Comparing Young's modulus, Poisson's ratio, transverse speed of sound and effective electron mass among crystals of space group Cm

Below, 10 crystals of space group Cm are compared by their Young's modulus, Poisson's ratio, transverse speed of sound and effective electron mass, each calculated with PBEsol as implemented in VASP.

```
crystal	Young's modulus (GPa)	Poisson's ratio	transverse speed of sound (km/s)	electron mass (mₑ)
Al2Se2S	50	0.2409	2.4	0.378
TaNbO5	63	0.3361	2.2	0.736
Ba2CuAgO3	46	0.3423	1.8	0.773
Cd2SeS	43	0.3718	1.7	0.082
CsRbTeSe4	23	0.2669	1.4	0.400
Al3Ga3SbAs3P2	104	0.2583	3.1	0.182
Al2In3SbAs4	76	0.2877	2.4	0.029
Sc2SiSnO7	132	0.3215	3.5	0.612
MgZn2CdTe4	46	0.3275	1.8	0.097
Na2HgSnSe3S	21	0.3683	1.3	0.127
```

No obvious connection between the Young's modulus and the effective electron mass emerges from these values. The 3 crystals that contain oxygen have a mean effective electron mass of 0.707 mₑ, compared with 0.185 mₑ for the rest. Whether each of these crystals can be made is not something calculations like these reveal. Some of them exist only on paper.